The table lists the change in volume per atom and distance to the site's neighbours of 14 phosphorus-doped crystals, calculated with SevenNet-l3i5 in SevenNet.

```
crystal	crystal structure	defect	change in volume (%)	mean distance to neighbours (Å)
PbTe	rock salt	P-doped, cell of 32 atoms	-1.706	3.0412
SiGe	Imm2	P-doped, −1.2% biaxial strain in the (110) plane, cell of 32 atoms	-0.314	2.3265
Si	P6_3/mmc	P-doped, cell of 36 atoms	-0.148	2.3934
YSe	rock salt	P-doped, cell of 32 atoms	-0.132	2.7621
Si7Ge9	P3m1	P-doped, cell of 48 atoms	-0.025	2.4416
Ti2Pt2SiGe	R3m	P-doped, cell of 24 atoms	-0.007	2.5740
SrPd3O4	Pm-3n	P-doped, cell of 32 atoms	2.494	2.1771
Y3BiO3	C2/m	P-doped, cell of 28 atoms	2.731	2.6853
SiC	R3m	P-doped, cell of 40 atoms	2.821	2.1756
MgO	I4/mmm	P-doped, −1.2% biaxial strain in the (001) plane, cell of 32 atoms	3.279	2.2811
Ta2NbC3	P-3m1	P-doped, cell of 24 atoms	3.818	2.4408
SrCaO2	R-3m	P-doped, cell of 28 atoms	4.939	2.7553
Mg5ZnO6	C2/m	P-doped, cell of 24 atoms	7.286	2.3159
ZrTiPb2O6	Pmm2	P-doped, cell of 30 atoms	7.446	2.5556
```

The largest distance to the site's neighbours belongs to P-doped PbTe and the smallest distance to the site's neighbours to P-doped SiC. There is no clear relation between change in volume per atom and distance to the site's neighbours in this table.